Volume per atom and density of crystals of space group Im-3m that contain sulfur

The volume per atom and density shown below were not measured but calculated, with PBE in VASP, for 9 crystals of space group Im-3m that contain sulfur. The values of mean atomic mass are not outcomes of the calculations but follow from the formula of each crystal.

| crystal | volume per atom (Å³) | mean atomic mass (u) | density (g/cm³) |
|---|---|---|---|
| ScS4 | 20.9 | 34.64 | 2.757 |
| WS3 | 15.6 | 70.00 | 7.456 |
| Na6S | 43.4 | 24.29 | 0.930 |
| CdS4 | 22.4 | 48.13 | 3.570 |
| Tb4S | 28.9 | 133.56 | 7.685 |
| BeS4 | 16.7 | 27.45 | 2.734 |
| Si4S | 18.6 | 28.88 | 2.571 |
| Ge3S | 19.3 | 62.49 | 5.365 |
| Ho4S | 28.4 | 138.36 | 8.095 |

It is worth checking whether the volume per atom and the mean atomic mass are related, but in this table there is no clear connection between them. If we sort the table by volume per atom, Na6S comes out on top with 43.4 Å³, and WS3 sits at the bottom with 15.6 Å³.